Table of formation energy, minimum direct gap, mean nearest-neighbour distance and density for crystals of space group P4/mmm that contain oxygen

This table holds 15 crystals of space group P4/mmm that contain oxygen. Its columns give the formation energy, minimum direct gap, mean nearest-neighbour distance and density. All values came from PBE calculations in Quantum ESPRESSO. Whether each crystal can be made was not settled by these calculations. Some are paper crystals only.

```
crystal    formation energy (eV/atom)  minimum direct gap (eV)  mean nearest-neighbour distance (Å)  density (g/cm³)
TaAlPb2O6                      -2.186                     1.62                                 2.11              9.5
YTaPb2O6                       -2.200                     1.74                                 2.20              8.6
Lu2ScAlO6                      -2.979                     2.69                                 2.03              7.6
SrPbO2                         -1.871                     0.37                                 2.60              7.6
Cs2TaNbO6                      -2.316                     1.40                                 2.24              7.4
BaZr2PbO6                      -2.865                     3.37                                 2.27              6.9
SrHfAl2O6                      -2.892                     2.85                                 1.99              6.7
KZr2BiO6                       -2.478                     2.57                                 2.24              6.1
CaZr2PbO6                      -2.786                     2.85                                 2.24              6.1
BaZrAl2O6                      -2.826                     2.13                                 2.02              5.8
LiGaO2                         -1.788                     0.91                                 1.92              5.2
LaYSc2O6                       -3.199                     2.59                                 2.18              5.2
BaCaZr2O6                      -3.211                     3.55                                 2.25              5.2
Rb2Zr2O5                       -2.664                     2.00                                 2.25              4.7
Ca2NbAlO6                      -2.914                     1.77                                 2.05              4.2
```

Of all the crystals, BaCaZr2O6 reached the largest minimum direct gap: 3.55 eV. SrPbO2 had the smallest minimum direct gap: 0.37 eV. We saw a tendency in the table. Where the formation energy was higher, the minimum direct gap was mostly smaller. An exception appeared with BaZr2PbO6. Its formation energy of -2.865 eV/atom exceeded the -3.199 eV/atom of LaYSc2O6. Its minimum direct gap of 3.37 eV was nonetheless larger than that of LaYSc2O6, which was 2.59 eV. The formation energy was almost equal for BaZr2PbO6 (-2.865 eV/atom) and Ca2NbAlO6 (-2.914 eV/atom). The minimum direct gap was not: 3.37 eV and 1.77 eV. Among the crystals that contain barium, 3 in all, the minimum direct gap averaged 3.02 eV. The remaining crystals averaged 1.95 eV.